## Computed maximum gap near the Fermi level and change in volume per atom for point defects in crystals that contain indium

The following table holds maximum gap near the Fermi level and change in volume per atom of 17 point defects in crystals that contain indium, as computed with r2SCAN+D4 in the unnamed code.

```
crystal,crystal structure,defect,max. gap near the Fermi level (eV),change in volume (%)
Al2GaInN4,Cm,"S-doped, cell of 32 atoms",1.9,4.58
In3AsP2,P3m1,"Sb-doped, cell of 24 atoms",0.5,2.68
In2SeS2,I4_1md,"Po-doped, cell of 40 atoms",1.9,2.13
ZnInAsSe,R3m,"Cd-doped, cell of 28 atoms",0.6,1.43
AlInP2,P-4m2,"Mg-doped, cell of 32 atoms",1.9,1.08
Ga5InP6,Cm,"As-doped, cell of 24 atoms",1.7,0.93
In2S3,R-3c,"Se-doped, cell of 40 atoms",1.0,0.71
AlGa3In2N6,P3m1,"O-doped, cell of 36 atoms",0.6,0.70
GaInCuAgTe4,I-4,20% Hg,0.6,0.69
InGaZnO4,R3m,"Se-doped, cell of 28 atoms",2.0,0.68
AlGaIn2P4,Pm,6.25% Si,1.4,0.62
Zn3AlInO6,R3m,"Ga-doped, cell of 44 atoms",1.8,0.58
AlGaInP3,P3m1,"Mg-doped, +1% biaxial strain in the (0001) plane, cell of 24 atoms",1.4,0.21
InCuSe2,I-42d,10% As,0.4,-0.05
Al2In2SbAs3,Pmm2,"P-doped, cell of 32 atoms",0.9,-0.65
Ga3InSe4,P2_1/m,"Hg-doped, cell of 32 atoms",0.9,-1.01
BaIn2O4,P2_1/m,"Ga-doped, cell of 28 atoms",2.8,-2.02
```

For the maximum gap near the Fermi level, Ga-doped BaIn2O4 leads the table with 2.8 eV, and InCuSe2 with 10% As comes last with 0.4 eV. The maximum gap near the Fermi level and the change in volume per atom vary here without any clear connection.